Summary of effective hole mass, Young's modulus and transverse speed of sound for crystals of four elements

The following table gives effective hole mass, Young's modulus and transverse speed of sound for 7 crystals of four elements. These are calculated values, obtained with SIESTA 5.4.2 at the optB88-vdW level. Calculations of this kind do not show whether all of these crystals can be made, and some exist only on paper.

| crystal | structure | hole mass (mₑ) | Young's modulus (GPa) | transverse speed of sound (km/s) |
|---|---|---|---|---|
| Mg5TeSe2S2 | I-4m2 | 0.699 | 41.74 | 2.3 |
| Ba2TiPbO6 | Fm-3m | 1.274 | 206.48 | 3.4 |
| GaBAsP | R3m | 0.206 | 162.53 | 3.9 |
| InBSbP | R3m | 0.124 | 105.60 | 2.9 |
| Sc2AsPO8 | I-4m2 | 2.774 | 188.57 | 4.3 |
| VCu3SeS3 | R3m | 0.710 | 60.53 | 2.4 |
| Pb2SeSO6 | Pm | 2.415 | 61.02 | 1.9 |

A higher Young's modulus tends to go with a higher transverse speed of sound, although not in every case. Compare Ba2TiPbO6 with GaBAsP: Young's modulus 206.48 GPa against 162.53 GPa, transverse speed of sound 3.4 km/s against 3.9 km/s. Here the higher Young's modulus comes with a lower transverse speed of sound, contrary to the tendency. Splitting the table, the 3 crystals that contain sulfur give a mean Young's modulus of 54.43 GPa and the others 165.79 GPa. Ba2TiPbO6 shows the highest Young's modulus in the table, at 206.48 GPa, whilst Mg5TeSe2S2 shows the lowest, at 41.74 GPa.